## Electron affinity, ionisation energy and minimum direct gap of films with (11-20) faces, calculated values

The following table reports calculated electron affinity, ionisation energy and minimum direct gap for 12 films with (11-20) faces. The calculations were made with HSE06+D3(BJ), and VASP 6.6.1 was used throughout. Before these calculations, the structures were relaxed with a different method, PBEsol.

```
crystal             crystal structure    film  electron affinity (eV)  ionisation energy (eV)  minimum direct gap (eV)
MgO(11-20)                   wurtzite   8.3 Å                     2.2                     6.7                    4.575
Li2Ag2BrCl3(11-20)                R3m   9.5 Å                     3.4                     7.2                    3.760
CdZnS2(11-20)                    P3m1   5.9 Å                     3.3                     6.8                    3.422
Ga3AlAs4(11-20)                  P3m1   8.0 Å                     3.6                     5.7                    2.335
CdHgTeSe(11-20)                   R3m   4.5 Å                     3.6                     5.8                    2.251
AlGaPN(11-20)                    P3m1   7.0 Å                     3.8                     5.8                    2.022
LiInTe2(11-20)                   P3m1   9.0 Å                     4.2                     6.1                    1.868
AlGa2InSb4(11-20)                P3m1   8.8 Å                     3.7                     5.2                    1.798
GaInSbP(11-20)                    R3m   8.5 Å                     3.7                     5.2                    1.774
Al2PN(11-20)                      R3m  10.3 Å                     3.8                     5.3                    1.622
AlTlAsP(11-20)                   P3m1   6.2 Å                     4.5                     5.6                    1.495
Al4C3(11-20)                     R-3m   5.0 Å                     4.2                     5.1                    1.072
```

- Of the crystals in the table, Li2Ag2BrCl3(11-20) has the highest ionisation energy, at 7.2 eV, and Al4C3(11-20) the lowest, at 5.1 eV.
- In general, a larger minimum direct gap is accompanied by a higher ionisation energy, though the relation is not strict.
- Compare Ga3AlAs4(11-20) and LiInTe2(11-20): the minimum direct gap is larger for Ga3AlAs4(11-20) (2.335 eV against 1.868 eV), whereas the ionisation energy of Ga3AlAs4(11-20) is lower (5.7 eV against 6.1 eV). This does not follow the tendency.
- The mean ionisation energy is 5.5 eV for the 6 crystals that contain aluminium, as against 6.3 eV for the rest of the table.